**A look at the mean nearest-neighbour distance and band gap of crystals of space group Cm**

The table below lists the mean nearest-neighbour distance and band gap of 7 crystals of space group Cm. I calculated all values with rev-vdW-DF2 in VASP.

```
crystal,mean nearest-neighbour distance (Å),band gap (eV)
Ge2Sb4Te5Se3,2.9205,0.327
GaSb3Te2Se2S2,2.6942,0.170
GeBiSbS4,2.6460,0.244
Re4Se5S3,2.4497,0.000
In3Ag5O4,2.1067,0.165
In3Au5O4,2.0933,0.000
In3Cu5O4,1.9354,0.000
```

In the series In3Cu5O4 0.000 eV, In3Ag5O4 0.165 eV, In3Au5O4 0.000 eV, one element goes down its group each time, but the band gap neither rises nor falls throughout. The mean nearest-neighbour distance and the band gap largely move in step: the larger the one, the larger the other, as a rule. GaSb3Te2Se2S2 and GeBiSbS4 break the pattern. With 2.6942 Å, GaSb3Te2Se2S2 has the larger mean nearest-neighbour distance (against 2.6460 Å for GeBiSbS4), while its band gap of 0.170 eV is smaller than the 0.244 eV of GeBiSbS4. With a mean nearest-neighbour distance of 2.1067 Å for In3Ag5O4 and 2.0933 Å for In3Au5O4, the two are nearly alike in that respect. Their band gaps, 0.165 eV and 0.000 eV, are not. The 3 crystals that contain antimony average 0.247 eV in band gap. The remaining ones average 0.041 eV.